Each row gives the electron affinity, ionisation energy and minimum direct gap of one of 14 films with (110) faces, as calculated with HSE06@PBE in GPAW. The geometries come from a prior relaxation with PBE.

| crystal | crystal structure | film | electron affinity (eV) | ionisation energy (eV) | minimum direct gap (eV) |
|---|---|---|---|---|---|
| CdF2(110) | fluorite | 9.7 Å | 4.3 | 9.1 | 5.0 |
| HfSnO4(110) | C2/m | 11.3 Å | 4.5 | 8.6 | 4.1 |
| Cd2As2O7(110) | C2/m | 16.7 Å | 5.2 | 8.6 | 3.6 |
| Cs2PbCl6(110) | Fm-3m | 7.7 Å | 5.6 | 8.3 | 2.7 |
| SiS2(110) | – | 10 Å, S at the surface | 3.9 | 7.5 | 3.6 |
| ZrSiO4(110) | F-43m | 11.7 Å | 3.9 | 6.8 | 2.9 |
| AlN(110) | zinc blende | 6.2 Å | 3.0 | 6.7 | 3.9 |
| Cd2TeS(110) | – | 9 Å, S at the surface | 4.4 | 6.0 | 1.6 |
| NaLiSe(110) | – | 10 Å, Li at the surface | 2.8 | 5.9 | 3.2 |
| MgSnP2(110) | I-42d | 8.4 Å | 4.1 | 5.9 | 2.0 |
| CsTlICl(110) | P4mm | 10.5 Å | 1.9 | 5.5 | 3.6 |
| SnPbTe2(110) | P4/mmm | 9.7 Å | 3.7 | 4.4 | 0.7 |
| BaTe(110) | rock salt | 7.5 Å | 2.4 | 4.1 | 1.6 |
| Ba3ZnP2S(110) | P4/mmm | 13.2 Å | 2.7 | 3.8 | 1.1 |

The largest minimum direct gap in the table belongs to CdF2(110) (5.0 eV), the smallest to SnPbTe2(110) (0.7 eV). The tendency is clear but not strict: a higher ionisation energy usually means a larger minimum direct gap.

Cs2PbCl6(110) and CsTlICl(110) do not fit. The ionisation energy is higher for Cs2PbCl6(110) (8.3 eV against 5.5 eV), while the minimum direct gap of Cs2PbCl6(110) is smaller (2.7 eV against 3.6 eV). Averaged over the 3 crystals that contain tellurium, the minimum direct gap is 1.3 eV. For the remaining crystals it is 3.2 eV.